Density of states near the Fermi level and work function across films that contain copper, computed values

For 10 films that contain copper we computed the density of states near the Fermi level and work function with LDA in CP2K, and the results are collected in the table. Before these calculations, the structures had already been relaxed with PBEsol.

```
crystal,crystal structure,film,DOS within 0.2 eV of the Fermi level (states/eV per atom),work function (eV)
Al2Cu3Sn(100),–,"11 Å, Sn at the surface",0.28,4.44
Al3Cu2(001),Immm,6.9 Å,0.29,4.01
CuAg2Sn(100),Pmn2_1,6.9 Å,0.32,4.84
In4Cu(110),Ccce,10.9 Å,0.38,4.33
CuSn4(110),Ccce,11.1 Å,0.46,4.46
Cu3SO2(101),–,"8 Å, S at the surface",0.54,5.46
MnAlCdCu(110),P4mm,8.0 Å,0.57,4.55
YCu2(100),Imma,4.2 Å,0.84,3.97
Al2CoCu(110),P4/mmm,4.0 Å,0.84,4.84
Zr2Cu(110),I4/mmm,4.5 Å,1.57,4.21
```

Sorted from the highest density of states near the Fermi level to the lowest density of states near the Fermi level, the list starts with Zr2Cu(110) at 1.57 states/eV per atom and ends with Al2Cu3Sn(100) at 0.28 states/eV per atom. Knowing the density of states near the Fermi level of a crystal in this table tells you little about its work function. If we split the table into the 3 crystals that contain tin and the rest, the mean density of states near the Fermi level comes out at 0.35 states/eV per atom and 0.72 states/eV per atom respectively.